## Calculated mean nearest-neighbour distance and work function of films that contain nitrogen

This table covers 10 films that contain nitrogen. Their mean nearest-neighbour distance and work function were calculated with LDA using Quantum ESPRESSO 7.5.

| crystal | crystal structure | film | mean nearest-neighbour distance (Å) | work function (eV) |
|---|---|---|---|---|
| P3N5(100) | Imm2 | 6.5 Å | 1.6271 | 6.776 |
| Cu2IN(100) | I-4m2 | 5.3 Å | 1.9629 | 5.395 |
| TaMoN2(10-10) | P-3m1 | 7.4 Å | 2.1097 | 4.674 |
| TaNbN2(11-20) | P-6m2 | 7.3 Å | 2.1157 | 4.488 |
| HfMoCN(11-20) | P3m1 | 7.4 Å | 2.0819 | 4.280 |
| TiVCN(11-20) | R3m | 8.8 Å | 1.9733 | 4.089 |
| NbN(10-10) | NiAs type | 5.1 Å | 2.1045 | 3.817 |
| HfTiN2(010) | C2/m | 6.1 Å | 2.0372 | 3.646 |
| HfTi5N6(100) | C2/m | 13.5 Å | 2.0490 | 3.563 |
| Sc2VN3(10-10) | P-3m1 | 10.5 Å | 2.0306 | 3.163 |

In this set the mean nearest-neighbour distance is largest for TaNbN2(11-20) (2.1157 Å) and smallest for P3N5(100) (1.6271 Å). The work function gives little guide to the mean nearest-neighbour distance here.